# Computed surface energy and mean nearest-neighbour distance for a set of films that contain tin

Each row of the table corresponds to one of 15 films that contain tin and gives its surface energy and mean nearest-neighbour distance. The values were calculated with MACE-MPA-0 using MACE.

| crystal | crystal structure | film | surface energy (J/m²) | mean nearest-neighbour distance (Å) |
|---|---|---|---|---|
| MgNi2Sn(110) | Heusler | 8.7 Å | 1.00 | 2.61 |
| Cu2SnS3(010) | Cc | 11.4 Å | 0.44 | 2.31 |
| K2SnTe3(001) | Cmce | 8.8 Å | 0.13 | 3.03 |
| GeSnO4(100) | Pmn2_1 | 7.7 Å | 1.65 | 1.92 |
| GeSnTe2(110) | P4/mmm | 9.1 Å | 0.21 | 3.01 |
| TiSnO4(010) | Cmmm | 13.3 Å | 0.72 | 1.98 |
| CuAuSn2(11-20) | P-3m1 | 4.3 Å | 0.58 | 2.66 |
| SnSe(001) | rock salt | 9.0 Å | 0.24 | 2.94 |
| Sr2HfSnO6(100) | I4/m | 5.8 Å | 1.03 | 2.10 |
| Sn3Te2(010) | P2_1/m | 6.0 Å | 0.17 | 2.91 |
| SnPb4S5(010) | Immm | 11.6 Å | 0.10 | 2.69 |
| IrSn2(111) | fluorite | 3.7 Å | 0.76 | 2.77 |
| SnPbTeS(11-20) | R3m | 8.8 Å | 0.16 | 2.78 |
| SnS(110) | Pnma | 5.7 Å | 0.40 | 2.52 |
| CoSn2(101) | I4/mcm | 4.1 Å | 0.80 | 2.61 |

Across the table, crystals with a larger mean nearest-neighbour distance tend to have a lower surface energy, although the trend is not strict. Set against SnPb4S5(010), GeSnTe2(110) breaks the pattern: with 3.01 Å its mean nearest-neighbour distance is larger than the 2.69 Å of SnPb4S5(010), but with 0.21 J/m² its surface energy is higher than the 0.10 J/m² of SnPb4S5(010).